Listed below are the minimum direct gap and formation energy of 9 crystals that contain zirconium. All values were calculated with PBE+D3(BJ) using the unnamed code.

| crystal | minimum direct gap (eV) | formation energy (eV/atom) |
|---|---|---|
| ZrHfSn2S8 (Pm) | 1.2 | −1.086 |
| ZrSnS4 (P-3m1) | 1.5 | −1.111 |
| Zr3SnSe7S (P3m1) | 0.9 | −1.139 |
| ZrHf3Se3S5 (Cm) | 0.5 | −1.551 |
| ZrS2 (CdI2 type) | 1.4 | −1.678 |
| ZrZnBr2O2 (P4mm) | 1.6 | −1.913 |
| ZrCl4 (C2/c) | 3.5 | −1.935 |
| ZrPbBr2O2 (P4mm) | 2.2 | −2.028 |
| SrZrBr2O2 (P4mm) | 2.2 | −2.712 |

- The minimum direct gap mostly decreases as the formation energy increases.
- ZrHfSn2S8 does not follow this tendency. Compared with ZrHf3Se3S5, it has the higher formation energy (−1.086 eV/atom against −1.551 eV/atom), but the larger minimum direct gap (1.2 eV against 0.5 eV).
- The 3 crystals that contain tin have a mean formation energy of −1.112 eV/atom, the others one of −1.970 eV/atom.
- The highest formation energy in the table is found for ZrHfSn2S8 (−1.086 eV/atom), the lowest for SrZrBr2O2 (−2.712 eV/atom).